## Calculated change in volume per atom and distance to the site's neighbours of point defects in crystals that contain gallium

This section collects change in volume per atom and distance to the site's neighbours for 18 point defects in crystals that contain gallium. The values are results of rSCAN calculations carried out with GPAW 26.7.0.

\begin{tabular}{lrrrr}
\hline
crystal & crystal structure & defect & change in volume (\%) & mean distance to neighbours (Å) \\
\hline
CaGa2As2 & R-3m & Cd-doped, cell of 35 atoms & 0.75 & 2.628 \\
YTi2Ga4 & I4/mmm & 25\% Si & -2.38 & 2.750 \\
Al2Ga4AsP5 & Cm & 25\% Sn & 4.98 & 2.578 \\
AlGa5P2N4 & Cm & 25\% C & 0.81 & 2.038 \\
GaIn2Te3 & P-3m1 & Sn-doped, cell of 24 atoms & 2.21 & 3.110 \\
GaP & wurtzite & 25\% Cd & 4.42 & 2.533 \\
AlGa2InAs4 & Pm & 25\% Se & 3.36 & 2.627 \\
Ga4SbAsP2 & P3m1 & 25\% Hg & 4.60 & 2.558 \\
GaIn5SbP5 & P3m1 & 20\% Se & 5.01 & 2.730 \\
LiGaS2 & R3m & 12.5\% Br & 7.43 & 2.709 \\
Ga2Cu & P4/mmm & 25\% Pt, −0.75\% biaxial strain in the (001) plane & 1.02 & 2.678 \\
GaInAsP & P3m1 & Se-doped, cell of 32 atoms & 0.92 & 2.656 \\
GaIn2BiP2 & P3m1 & 25\% Se, −1\% biaxial strain in the (0001) plane & 3.58 & 2.694 \\
GaAu & Pnma & 25\% Pt & -3.29 & 2.774 \\
AlGa2As3 & Pm & Te-doped, cell of 24 atoms & 3.36 & 2.693 \\
GaInSb2 & P3m1 & 25\% Te & 3.22 & 2.776 \\
AlGa2AsP2 & P3m1 & In-doped, cell of 24 atoms & 1.88 & 2.534 \\
Al2GaBAs4 & Pm & Ge-doped, cell of 32 atoms & 3.23 & 2.546 \\
\hline
\end{tabular}

In this table, the distance to the site's neighbours and the change in volume per atom show no clear relation to each other. Among the entries, 6 contain aluminium. Their mean distance to the site's neighbours is 2.503 Å, compared with 2.716 Å for the rest. A similar distance to the site's neighbours does not imply a similar change in volume per atom here. For LiGaS2 with 12.5% Br the distance to the site's neighbours is 2.709 Å and the change in volume per atom 7.43 %, for Ga2Cu with 25% Pt the distance to the site's neighbours is 2.678 Å and the change in volume per atom 1.02 %.